Computed outward shift of the neighbours, maximum shift of a host atom and gap between filled and empty levels for a set of point defects in crystals that contain zirconium

The following table gives 8 point defects in crystals that contain zirconium together with their outward shift of the neighbours, maximum shift of a host atom and gap between filled and empty levels, as obtained from PBEsol calculations run in Quantum ESPRESSO.

```json
[
  {"crystal": "ZrHf2TiO8", "crystal structure": "Pm", "defect": "Zr-on-Hf antisite (site 2 of 2), cell of 24 atoms", "mean outward shift of neighbours (Å)": 0.0, "max. shift of a host atom (Å)": 0.015, "gap between filled and empty levels (eV)": 2.28},
  {"crystal": "ZrHf3O8", "crystal structure": "P-4m2", "defect": "Zr-on-Hf antisite (site 2 of 2), cell of 48 atoms", "mean outward shift of neighbours (Å)": 0.0, "max. shift of a host atom (Å)": 0.012, "gap between filled and empty levels (eV)": 4.35},
  {"crystal": "ZrTiO4", "crystal structure": "Pnc2", "defect": "Zr-on-Ti antisite, cell of 24 atoms", "mean outward shift of neighbours (Å)": 0.1, "max. shift of a host atom (Å)": 0.166, "gap between filled and empty levels (eV)": 3.24},
  {"crystal": "ZrTiPb2O6", "crystal structure": "Pmm2", "defect": "O vacancy (next to 1 Zr), cell of 29 atoms", "mean outward shift of neighbours (Å)": 0.3, "max. shift of a host atom (Å)": 0.657, "gap between filled and empty levels (eV)": 0.53},
  {"crystal": "ZrTi3O8", "crystal structure": "Cm", "defect": "Zr-on-Ti antisite (site 3 of 3), cell of 36 atoms", "mean outward shift of neighbours (Å)": 0.1, "max. shift of a host atom (Å)": 0.134, "gap between filled and empty levels (eV)": 2.42},
  {"crystal": "Zr3N4", "crystal structure": "I-43d", "defect": "Zr vacancy, cell of 27 atoms", "mean outward shift of neighbours (Å)": 0.4, "max. shift of a host atom (Å)": 0.801, "gap between filled and empty levels (eV)": 0.00},
  {"crystal": "BaZr2PbO6", "crystal structure": "I4mm", "defect": "Zr vacancy, cell of 29 atoms", "mean outward shift of neighbours (Å)": 0.1, "max. shift of a host atom (Å)": 0.238, "gap between filled and empty levels (eV)": 0.00},
  {"crystal": "Zr3HfO8", "crystal structure": "Amm2", "defect": "Hf-on-Zr antisite (site 2 of 2), cell of 24 atoms", "mean outward shift of neighbours (Å)": 0.0, "max. shift of a host atom (Å)": 0.010, "gap between filled and empty levels (eV)": 4.18}
]
```

- The 3 crystals that contain hafnium have a mean gap between filled and empty levels of 3.60 eV, while the rest average 1.24 eV.
- A larger gap between filled and empty levels and a smaller maximum shift of a host atom tend to go together in these crystals, even if not every crystal fits the pattern.
- Not every pair follows this pattern. Compare the Zr-on-Ti antisite in ZrTiO4 and the Zr-on-Hf antisite in ZrHf2TiO8: the Zr-on-Ti antisite in ZrTiO4 has the larger gap between filled and empty levels, 3.24 eV to 2.28 eV, and still its maximum shift of a host atom, 0.166 Å, is larger than the 0.015 Å of the Zr-on-Hf antisite in ZrHf2TiO8.